Calculated density of states near the Fermi level and change in volume per atom of point defects in crystals that contain platinum

Here we look at 14 point defects in crystals that contain platinum. Their density of states near the Fermi level and change in volume per atom, given in the table, come from calculations with PBEsol carried out in CP2K.

| crystal | crystal structure | defect | DOS within 0.4 eV of the Fermi level (states/eV per atom) | change in volume (%) |
|---|---|---|---|---|
| NiPt3Si4 | Pm | 25% As | 0.339 | 4.17 |
| PtTe2 | CdI2 type | Sb-doped, cell of 27 atoms | 0.409 | 2.74 |
| AlCuPt2 | P4/mmm | 25% Ag | 0.213 | 2.42 |
| Pt4Si3Ge | Pm | 16.7% As | 0.305 | 2.16 |
| Pt3IrSi4 | Pm | 25% Ga | 0.183 | 1.76 |
| Pt3SiGe | Cmcm | Sb-doped, cell of 30 atoms | 0.320 | 1.67 |
| PdPt3Si3Ge | Pm | 16.7% As, +1.5% biaxial strain in the (100) plane | 0.313 | 1.36 |
| PtSn2 | fluorite | Au-doped, cell of 24 atoms | 0.399 | 1.29 |
| Pt | fcc | Lu-doped, cell of 36 atoms | 1.379 | 0.89 |
| Co2NiPtSi4 | Pm | 6.25% Al | 0.302 | 0.51 |
| PtSb2 | Pa-3 | In-doped, cell of 24 atoms | 0.300 | 0.15 |
| Pt2SiGe | Pmn2_1 | 12.5% Ga | 0.251 | -0.36 |
| Ga2Pt | I4/mmm | 25% Zn, −0.8% biaxial strain in the (001) plane | 0.359 | -0.78 |
| PdPt3Si2Ge2 | Pm | 25% Al | 0.243 | -1.07 |

If we compare the density of states near the Fermi level with the change in volume per atom, no clear pattern emerges from these crystals. The density of states near the Fermi level ranges from 0.183 states/eV per atom for Pt3IrSi4 with 25% Ga up to 1.379 states/eV per atom for Lu-doped Pt.